Calculated values of minimum direct gap, electron affinity and surface energy follow for 12 films with (001) faces. Method: PBE. Program: unnamed code.

| crystal | crystal structure | film | minimum direct gap (eV) | electron affinity (eV) | surface energy (J/m²) |
|---|---|---|---|---|---|
| BaF2(001) | Pnma | 12.0 Å | 5.9 | 1.0 | 0.4 |
| RbBH4(001) | F-43m | 7.0 Å | 5.6 | 1.0 | 0.1 |
| RbCl(001) | rock salt | 10.0 Å | 4.7 | 1.3 | 0.1 |
| HfO2(001) | rutile | 4.9 Å | 2.5 | 2.2 | 2.2 |
| K2Au2GeSe4(001) | Fddd | 11.8 Å | 1.6 | 3.4 | 0.1 |
| PbSe(001) | rock salt | 12.5 Å | 1.0 | 3.5 | 0.2 |
| In2WO6(001) | P4_2/mnm | 14.5 Å | 1.3 | 3.5 | 1.1 |
| TiO2(001) | Pnma | 4.5 Å | 2.1 | 4.2 | 0.7 |
| BiSeCl(001) | Pnma | 7.8 Å | 1.9 | 4.3 | 0.1 |
| MgTe(001) | rock salt | 11.9 Å | 1.0 | 4.3 | 0.2 |
| AgReO4(001) | I4_1/a | 14.5 Å | 2.5 | 5.0 | 0.2 |
| GaInO3(001) | C2/m | 17.9 Å | 0.5 | 5.9 | 1.3 |

The minimum direct gap ranges from 0.5 eV for GaInO3(001) to 5.9 eV for BaF2(001). The trend is negative. Crystals whose electron affinity is larger usually show a smaller minimum direct gap. The trend fails for AgReO4(001) and PbSe(001). Of the two, AgReO4(001) has the larger electron affinity, at 5.0 eV against 3.5 eV. Yet its minimum direct gap of 2.5 eV is larger than the 1.0 eV of PbSe(001).